# Table of density of states near the Fermi level and work function: films that contain phosphorus

The table lists the density of states near the Fermi level and work function of 12 films that contain phosphorus, calculated with PBE in GPAW 26.7.0. The geometries used here were relaxed with PBEsol in an earlier step.

```
crystal,crystal structure,film,DOS within 0.2 eV of the Fermi level (states/eV per atom),work function (eV)
Li2AuP(0001),P6_3/mmc,15.5 Å,0.08,1.8
YP(001),rock salt,16.8 Å,0.09,4.1
Al2PN(10-10),R-3m,5.4 Å,0.24,4.6
Pd3P(010),–,"7 Å, Pd at the surface",0.37,4.7
ZnSiP2(11-20),R3m,5.7 Å,0.39,5.4
CoP(001),Pnma,13.7 Å,0.44,4.8
Rh2P(111),antifluorite,12.7 Å,0.47,4.6
NbP(11-20),WC type,11.5 Å,0.51,4.0
InP(001),rock salt,13.6 Å,0.52,4.6
MoP2(100),Cmc2_1,9.4 Å,0.58,4.4
BaIr2P2(101),I4/mmm,3.8 Å,1.04,4.5
TaVP2(100),Imm2,4.8 Å,1.08,4.6
```

ZnSiP2(11-20) has the largest work function, 5.4 eV, while Li2AuP(0001) has the smallest, 1.8 eV. No clear link between the density of states near the Fermi level and the work function appears in these data.